**Young's modulus, Poisson's ratio, density and Debye temperature across crystals of three elements**

This entry covers 10 crystals of three elements. Their Young's modulus, Poisson's ratio, density and Debye temperature come from HSE06 calculations run in the unnamed code.

```
crystal            Young's modulus (GPa)  Poisson's ratio  density (g/cm³)  elastic Debye temperature (K)
V2FeW (Heusler)                    324.7            0.285             11.0                         479.86
Al10WMo (P312)                     257.1            0.181              5.0                         617.40
Al10WMo (P321)                     258.7            0.179              5.0                         619.63
LiCo2Si (Heusler)                  350.8            0.204              6.5                         728.17
ScAgS2 (P3m1)                       63.4            0.351              4.3                         283.83
HfTi2N (Cmmm)                      272.5            0.227              8.1                         497.38
Sc3AlN4 (P-43m)                    151.0            0.345              3.4                         573.80
Nb2PtSi2 (Immm)                    299.4            0.279              9.6                         468.49
Mg2Sc6N (Fm-3m)                    118.8            0.195              2.9                         491.92
TaNb2N3 (R32)                      625.8            0.209             10.6                         738.13
```

A higher density tends to come with a higher Young's modulus in this table. Nb2PtSi2 and LiCo2Si go against this: Nb2PtSi2 has a density of 9.6 g/cm³ and LiCo2Si one of 6.5 g/cm³, but the Young's modulus is 299.4 GPa for Nb2PtSi2 and 350.8 GPa for LiCo2Si, so that of Nb2PtSi2 is lower. Averaged over the 3 crystals that contain scandium, the density is 3.5 g/cm³. For the rest it is 8.0 g/cm³.